The table lists the work function and density of states near the Fermi level of 6 films with (110) faces, calculated with PBEsol in ABINIT 10.8.3. The calculations used structures relaxed at the PBE level.

```
crystal      crystal structure                    film  work function (eV)  DOS within 0.2 eV of the Fermi level (states/eV per atom)
LiAg2(110)                   –  7 Å, Ag at the surface               4.143                                                       0.34
Li(110)                      –  7 Å, Li at the surface               3.368                                                       0.53
TiVSi4(110)               F222                   4.1 Å               4.051                                                       0.75
TaMo(110)                    –  9 Å, Mo at the surface               4.474                                                       0.96
Ta(110)                      –  9 Å, Ta at the surface               4.886                                                       1.32
Ca2Li(110)                   –  7 Å, Ca at the surface               3.573                                                       1.55
```

No clear relation between density of states near the Fermi level and work function is apparent in this set.